Crystals of two elements: Fermi velocity, elastic constant C12 and elastic constant C11

Calculations with PW91 in SIESTA gave Fermi velocity, elastic constant C12 and elastic constant C11 for 15 crystals of two elements. The results are listed below. The mean atomic mass follows directly from the formula. It was not calculated.

| crystal | mean Fermi velocity (×10⁵ m/s) | C12 (GPa) | C11 (GPa) | mean atomic mass (u) |
|---|---|---|---|---|
| TaRu3 (Cu3Au type) | 4.7 | 230.24 | 399.28 | 121.0 |
| TaIr3 (Cu3Au type) | 6.0 | 227.71 | 517.69 | 189.4 |
| CoSi2 (fluorite) | 7.4 | 138.64 | 230.30 | 38.4 |
| NbC (rock salt) | 7.9 | 121.55 | 659.91 | 52.5 |
| HfN (rock salt) | 10.7 | 119.33 | 582.92 | 96.2 |
| ZrCu (CsCl type) | 2.9 | 117.41 | 146.33 | 77.4 |
| Ga2Pt (antifluorite) | 9.3 | 98.43 | 123.34 | 111.5 |
| TaGe (zinc blende) | 3.6 | 91.17 | 102.27 | 126.8 |
| MgAu (CsCl type) | 13.7 | 84.42 | 127.82 | 110.6 |
| LaO (rock salt) | 7.0 | 61.66 | 250.93 | 77.5 |
| MgAg (CsCl type) | 13.0 | 57.61 | 85.52 | 66.1 |
| YGa2 (P6/mmm) | 6.4 | 55.42 | 169.67 | 76.1 |
| LaH2 (fluorite) | 5.1 | 48.19 | 88.24 | 47.0 |
| ZrSi (rock salt) | 4.4 | 37.44 | 271.04 | 59.7 |
| YS (rock salt) | 8.8 | 24.28 | 235.17 | 60.5 |

- MgAu has the highest Fermi velocity in the table, 13.7 ×10⁵ m/s. The lowest Fermi velocity belongs to ZrCu, with 2.9 ×10⁵ m/s.
- In this table, the mean atomic mass does not follow the Fermi velocity in any clear way.
- For the 3 crystals that contain tantalum, the Fermi velocity averages 4.8 ×10⁵ m/s. For the remaining crystals it averages 8.1 ×10⁵ m/s.